## Outward shift of the neighbours and maximum shift of a host atom of point defects in crystals that contain zinc

Here is a table of 10 point defects in crystals that contain zinc with their outward shift of the neighbours and maximum shift of a host atom, all calculated with Stillinger-Weber in LAMMPS.

| crystal | crystal structure | defect | mean outward shift of neighbours (Å) | max. shift of a host atom (Å) |
|---|---|---|---|---|
| Zn2CdHg2Te5 | Imm2 | Zn vacancy (site 1 of 2), cell of 29 atoms | -0.4 | 0.51 |
| Zn5Cd5Te8S2 | Cm | Zn vacancy (site 5 of 5), cell of 39 atoms | -0.4 | 0.48 |
| Zn4Te3Se | P-4m2 | Zn vacancy (next to 4 Te), cell of 31 atoms | -0.4 | 0.39 |
| Zn4Cd3HgSe8 | R3m | Zn vacancy (site 2 of 2), cell of 31 atoms | -0.2 | 0.68 |
| Zn5Te2Se2S | R3m | Se-on-Te antisite (site 1 of 2), cell of 30 atoms | -0.1 | 0.16 |
| ZnCd3S4 | Cm | Zn-on-Cd antisite (site 1 of 3), cell of 32 atoms | -0.1 | 0.14 |
| ZnCd2TeSe2 | Cm | Cd vacancy (site 4 of 4), cell of 35 atoms | 0.0 | 0.09 |
| ZnCdSeS | P3m1 | Cd vacancy (next to 3 S and 1 Se), cell of 31 atoms | 0.0 | 0.03 |
| Zn3CdTe2SeS | Cm | Se-on-Cd antisite, cell of 32 atoms | 0.0 | 0.14 |
| Zn4Te2SeS | P3m1 | Zn vacancy (next to 3 S and 1 Te), cell of 31 atoms | 0.2 | 0.29 |

In most cases, a crystal whose outward shift of the neighbours is larger has a maximum shift of a host atom that is smaller. The trend does not hold everywhere. The Zn vacancy in Zn4Te2SeS has a larger outward shift of the neighbours than the Zn-on-Cd antisite in ZnCd3S4 (0.2 Å vs. -0.1 Å), and still its maximum shift of a host atom (0.29 Å) is larger than that of the Zn-on-Cd antisite in ZnCd3S4 (0.14 Å). The Zn vacancy in Zn5Cd5Te8S2 and the Zn vacancy in Zn4Cd3HgSe8 break the pattern as well. Although the Zn vacancy in Zn4Cd3HgSe8 has the larger outward shift of the neighbours (-0.2 Å, compared with -0.4 Å for the Zn vacancy in Zn5Cd5Te8S2), its maximum shift of a host atom of 0.68 Å is larger than the 0.48 Å of the Zn vacancy in Zn5Cd5Te8S2. The mean maximum shift of a host atom is 0.21 Å for the 6 crystals that contain sulfur and 0.42 Å for all the others. The Zn vacancy in Zn4Cd3HgSe8 has the largest maximum shift of a host atom, at 0.68 Å, while the Cd vacancy in ZnCdSeS has the smallest, at 0.03 Å.